### Crystals that contain sulfur and their calculated elastic constant C13, longitudinal speed of sound and Poisson's ratio

Calculations with UPET 0.3.1 at the PET-OMat-S level supply the elastic constant C13, longitudinal speed of sound and Poisson's ratio of the 13 crystals that contain sulfur assembled in the table. The mean atomic mass given in the table is not a calculated result but follows directly from the chemical formula.

| crystal | C13 (GPa) | longitudinal speed of sound (km/s) | Poisson's ratio | mean atomic mass (u) |
|---|---|---|---|---|
| Cu4AgS4 (P-3m1) | 43.9 | 4.3 | 0.42 | 54.48 |
| MnZnS2 (P-3m1) | 46.1 | 4.7 | 0.41 | 46.11 |
| Hg5TeS4 (I-4m2) | 40.0 | 2.9 | 0.37 | 125.88 |
| Hg4TeSeS2 (P3m1) | 29.2 | 2.8 | 0.35 | 134.13 |
| Mg4Se3S (P3m1) | 33.8 | 4.8 | 0.35 | 45.77 |
| Zn4Hg2SeS5 (P3m1) | 37.8 | 4.0 | 0.33 | 75.16 |
| ZnHgS2 (P6_3mc) | 38.6 | 3.9 | 0.32 | 82.52 |
| Cd4Te2SeS (P4/mmm) | 32.1 | 3.6 | 0.29 | 101.98 |
| MnWSeS (P3m1) | 90.2 | 4.1 | 0.29 | 87.45 |
| ZnPbSeS (P4/mmm) | 25.5 | 3.7 | 0.29 | 95.90 |
| Ca2NbAlS6 (R3) | 19.6 | 5.2 | 0.28 | 39.24 |
| LiAlS2 (I-42d) | 38.3 | 6.2 | 0.28 | 24.51 |
| LiCrSeS (R3m) | 25.4 | 4.9 | 0.26 | 42.49 |

The data suggest that the longitudinal speed of sound is generally lower in crystals whose mean atomic mass is higher. One pair that goes against it is MnWSeS and Zn4Hg2SeS5. Although MnWSeS has the higher mean atomic mass, 87.45 u compared with 75.16 u, its longitudinal speed of sound of 4.1 km/s is higher than the 4.0 km/s of Zn4Hg2SeS5.

The highest longitudinal speed of sound in the set belongs to LiAlS2 (6.2 km/s), and the lowest to Hg4TeSeS2 (2.8 km/s). A mean longitudinal speed of sound of 3.1 km/s is found for the 3 crystals that contain tellurium, whereas the others reach an average of 4.6 km/s.